We calculated the isotopically pure lattice thermal conductivity at 300 K and shear modulus of 14 crystals that contain selenium with PET-OMat-S. The runs were done in UPET 0.3.1. The table below collects the results.

\begin{tabular}{lrrr}
\hline
crystal & structure & lattice thermal conductivity at 300 K, single isotopes (W/(m K)) & shear modulus (GPa) \\
\hline
BeSe & zinc blende & 265.7 & 53 \\
MgSe & rock salt & 10.7 & 42 \\
Al4CdAs4Se & R3m & 13.4 & 34 \\
Zn2SeS & P-4m2 & 16.1 & 31 \\
ZnSe & zinc blende & 16.8 & 28 \\
Zn5CdSe2S4 & P3m1 & 7.5 & 28 \\
Zn5HgSe2S4 & P3m1 & 2.8 & 27 \\
Li8Se3S & Pm-3m & 6.0 & 25 \\
MgZn2Se2S & I-4m2 & 12.1 & 24 \\
NaLi7Se4 & P-43m & 3.4 & 21 \\
MgCdSeS & P3m1 & 9.9 & 17 \\
Cd2SeS & P3m1 & 9.7 & 16 \\
RbLiSe & P4/nmm & 1.6 & 13 \\
K6SeS2 & I4/mmm & 1.9 & 8 \\
\hline
\end{tabular}

In most cases, the crystals with a higher isotopically pure lattice thermal conductivity at 300 K also have a higher shear modulus. An exception appears for MgCdSeS and Zn5HgSe2S4. Their isotopically pure lattice thermal conductivities at 300 K are 9.9 W/(m K) and 2.8 W/(m K), so the isotopically pure lattice thermal conductivity at 300 K of MgCdSeS is higher. Their shear moduli are 17 GPa and 27 GPa, so the shear modulus of MgCdSeS is lower.

The comparison of ZnSe with MgSe gives another counterexample. For ZnSe, the isotopically pure lattice thermal conductivity at 300 K is 16.8 W/(m K), and for MgSe, it is 10.7 W/(m K). Despite the higher isotopically pure lattice thermal conductivity at 300 K, ZnSe has a shear modulus of 28 GPa, which is lower than the 42 GPa of MgSe. At 265.7 W/(m K), BeSe shows the highest isotopically pure lattice thermal conductivity at 300 K of the set. RbLiSe shows the lowest, with 1.6 W/(m K).